The elastic constant C12 and Young's modulus of 11 crystals of three elements in this table come from MACE-MPA-0 calculations in MACE.

| crystal | structure | C12 (GPa) | Young's modulus (GPa) |
|---|---|---|---|
| LaSc3B | Pm-3m | 28.6 | 87.7 |
| Zr2TiSe6 | P-3m1 | 50.5 | 95.7 |
| Ga3BAs4 | P-43m | 55.0 | 94.6 |
| Fe2HgS4 | spinel | 85.6 | 59.5 |
| SrNbO3 | cubic perovskite | 89.8 | 198.2 |
| LiGaO2 | R-3m | 97.5 | 197.3 |
| TiAlCu2 | P4/mmm | 101.9 | 146.6 |
| Ni3Cu3Sb2 | P-4m2 | 102.8 | 120.4 |
| Co6PbSb | P4/mmm | 136.6 | 149.1 |
| TaCo6W | Fm-3m | 172.5 | 325.6 |
| Co2RhW | P4/mmm | 186.2 | 401.7 |

Co2RhW has the highest elastic constant C12 in the table, 186.2 GPa, and LaSc3B the lowest, 28.6 GPa. The elastic constant C12 and the Young's modulus tend to rise together: a higher elastic constant C12 mostly comes with a higher Young's modulus. Ni3Cu3Sb2 does not fit this trend. Its elastic constant C12 is higher than that of SrNbO3 (102.8 GPa against 89.8 GPa), yet its Young's modulus is lower (120.4 GPa against 198.2 GPa). 3 crystals here contain cobalt. Their elastic constant C12 averages 165.1 GPa, against 76.5 GPa for the others.